# Table of mean nearest-neighbour distance and ionisation energy for films with (001) faces

We now look at 7 films with (001) faces. Their mean nearest-neighbour distance and ionisation energy, as given below, come from SCAN calculations carried out in VASP.

```
crystal        crystal structure                    film  mean nearest-neighbour distance (Å)  ionisation energy (eV)
MgO(001)               rock salt                   4.3 Å                               2.0935                    5.51
MgS(001)               rock salt                  15.5 Å                               2.5602                    5.77
Ge2PbSe3(001)                  –  9 Å, Ge at the surface                               2.8267                    5.36
SnSe(001)              rock salt                  15.0 Å                               2.8413                    4.02
Mg2PbSe3(001)                  –  9 Å, Mg at the surface                               2.8432                    5.19
Sn2PbSe3(001)                  –  9 Å, Sn at the surface                               2.9354                    4.32
PbSe(001)                      –  9 Å, Pb at the surface                               2.9830                    4.53
```

Among these crystals, MgS(001) has the highest ionisation energy, at 5.77 eV, and SnSe(001) the lowest ionisation energy, at 4.02 eV. Crystals with a larger mean nearest-neighbour distance mostly have a lower ionisation energy, although this is a tendency rather than a strict rule.

Compare PbSe(001) with SnSe(001). Although the mean nearest-neighbour distance of PbSe(001) (2.9830 Å) is larger than that of SnSe(001) (2.8413 Å), the ionisation energy of PbSe(001) (4.53 eV) is higher than that of SnSe(001) (4.02 eV). For the 3 crystals that contain magnesium, the mean ionisation energy comes to 5.49 eV. The remaining crystals average 4.56 eV. The mean nearest-neighbour distance of Ge2PbSe3(001) (2.8267 Å) is close to that of SnSe(001) (2.8413 Å). Their ionisation energy, however, is quite different, 5.36 eV for Ge2PbSe3(001) and 4.02 eV for SnSe(001).